**Crystals of space group P-3m1 and their calculated band gaps**

For this numerical experiment the band gaps of 7 crystals of space group P-3m1 were calculated with TASK, using GPAW 26.7.0, and the results are collected in the following table. All calculations start from crystal structures that had been relaxed beforehand with r2SCAN+D3(BJ). Unlike the other columns, the mean atomic mass was not calculated but derived from the formula of each crystal.

```
crystal  mean atomic mass (u)  band gap (eV)
MoSeS                    69.0           0.61
WSeS                     98.3           1.19
Pt3SnS8                  80.0           1.24
PtSn3S8                  67.3           1.84
BeTe                     68.3           2.94
BeSe                     44.0           4.29
BeS                      20.5           4.85
```

At the upper end of the band gap values stands BeS with 4.85 eV, and at the lower end stands MoSeS with 0.61 eV. On the whole, the mean atomic mass is lower where the band gap is larger, even if not every pair of crystals follows this pattern. One pair that departs from this trend is WSeS and MoSeS. Although the band gap of WSeS is larger (1.19 eV compared with 0.61 eV), its mean atomic mass of 98.3 u is higher than the 69.0 u found for MoSeS. Splitting the table into the 3 crystals that contain beryllium and the rest, we obtain mean band gap values of 4.03 eV and 1.22 eV, respectively. The series BeS 4.85 eV, BeSe 4.29 eV, BeTe 2.94 eV differs only in one element, which moves down a group of the periodic table, and the band gap drops with every step.